Calculations with TPSS, run in VASP, gave the band gaps of 6 crystals of space group Aem2, which are listed in the table. All structures used here had first been relaxed with r2SCAN. The mean atomic mass in the table was not a result of the calculations but followed from the formula of each crystal.

```
crystal,mean atomic mass (u),band gap (eV)
In2CdS4,67.2,1.449
ZnIn2Se4,87.3,1.103
Al2Ga2SbAs2P,62.0,0.801
Hf3TaSiGe,136.2,0.000
GaCd2AuO4,69.4,0.000
GaCd2AgO4,58.3,0.000
```

Within this set, knowing the mean atomic mass of a crystal said little about its band gap. Among the crystals in the table, 3 contain gallium. Their mean band gap came to 0.267 eV, while the remaining crystals averaged 0.851 eV.